Ionisation energy and electron affinity computed for a set of films that contain nitrogen

The table lists the ionisation energy and electron affinity of 19 films that contain nitrogen, calculated with revPBE in SIESTA. The crystal structures had been relaxed with PBEsol before these calculations.

```
crystal          crystal structure                     film  ionisation energy (eV)  electron affinity (eV)
YScInN3(001)                     –   10 Å, Y at the surface                    2.34                     1.6
AlB2N3(110)                      –   8 Å, Al at the surface                    2.63                     2.5
ScN(110)                         –  10 Å, Sc at the surface                    2.81                     2.4
YSc2AlN4(010)                   Cm                    6.3 Å                    3.25                     1.6
Sc2InN3(001)                     –  10 Å, Sc at the surface                    3.32                     2.5
ScAlN2(010)                   C2/m                    4.5 Å                    3.41                     3.0
Sc3AlIn2N6(100)               C2/m                   14.3 Å                    3.55                     3.1
ScInN2(110)                 P4/mmm                    4.6 Å                    3.55                     3.4
NaLiAsPN4(100)                 I-4                   12.4 Å                    4.20                     3.0
ScAlInN3(001)                    –  10 Å, Al at the surface                    4.62                     4.5
In2AsN(11-20)                 P3m1                    7.7 Å                    4.69                     4.2
Na2LiN3O6(010)                Imm2                   15.4 Å                    4.79                     2.6
Mg2SiSnN4(100)                 I-4                   11.8 Å                    4.85                     4.6
B2PN(11-20)                   P3m1                    4.3 Å                    5.22                     5.0
GaAl3N4(11-20)                P3m1                    7.8 Å                    5.47                     2.9
GaAlN2(11-20)                 P3m1                    7.9 Å                    5.50                     3.2
Cu2NCl(100)                     C2                    9.5 Å                    5.60                     5.5
Hf2SN2(11-20)             P6_3/mmc                    5.3 Å                    5.98                     4.5
BN(110)                          –    8 Å, B at the surface                    6.45                     4.0
```

As a tendency, the electron affinity was larger for crystals with a higher ionisation energy. One exception was GaAl3N4(11-20): its ionisation energy was higher than that of ScInN2(110) (5.47 eV against 3.55 eV), yet its electron affinity was smaller (2.9 eV against 3.4 eV). BN(110) and B2PN(11-20) formed a further exception: BN(110) had the higher ionisation energy of the two (6.45 eV against 5.22 eV), yet its electron affinity of 4.0 eV was smaller than the 5.0 eV of B2PN(11-20). BN(110) had the highest ionisation energy in the table (6.45 eV), and YScInN3(001) had the lowest ionisation energy (2.34 eV). The ionisation energy of Na2LiN3O6(010) (4.79 eV) was close to that of Mg2SiSnN4(100) (4.85 eV). Their electron affinity, however, was clearly different, at 2.6 eV and 4.6 eV. Of the entries, 8 contain scandium. Their mean ionisation energy was 3.36 eV, compared with 5.03 eV for the others.